### The minimum direct gap, volume per atom and density of crystals of three elements

The following table presents calculated values of the minimum direct gap, volume per atom and density for 9 crystals of three elements. The calculations were performed in VASP with revTPSS.

```
crystal	structure	minimum direct gap (eV)	volume per atom (Å³)	density (g/cm³)
Y2TeS2	I4_1md	1.74	37.4	3.3
GaAlN2	P-4m2	2.68	11.0	4.7
InAlSb2	P3m1	0.63	32.1	5.0
KLuS2	R-3m	2.98	22.7	5.1
ZnCdTe2	P-4m2	1.08	31.4	5.7
HgAs2O6	P-31m	1.51	11.8	7.0
HfSiO4	R-3m	1.74	9.3	8.0
Hf3SnO8	P-43m	3.89	11.1	9.8
TaNbN2	C2	0.62	10.9	11.5
```

In most cases, a larger volume per atom is accompanied by a lower density. The tendency does not hold for ZnCdTe2 and GaAlN2. The volume per atom is 31.4 Å³ for ZnCdTe2 and 11.0 Å³ for GaAlN2, but the density of ZnCdTe2, 5.7 g/cm³, is higher than the 4.7 g/cm³ of GaAlN2. Since density is the mean atomic mass divided by the volume per atom, a larger volume per atom can be offset by heavier atoms. This is the case for ZnCdTe2, whose mean atomic mass of 108.2 u exceeds the 31.2 u of GaAlN2, so that ZnCdTe2 is the denser crystal.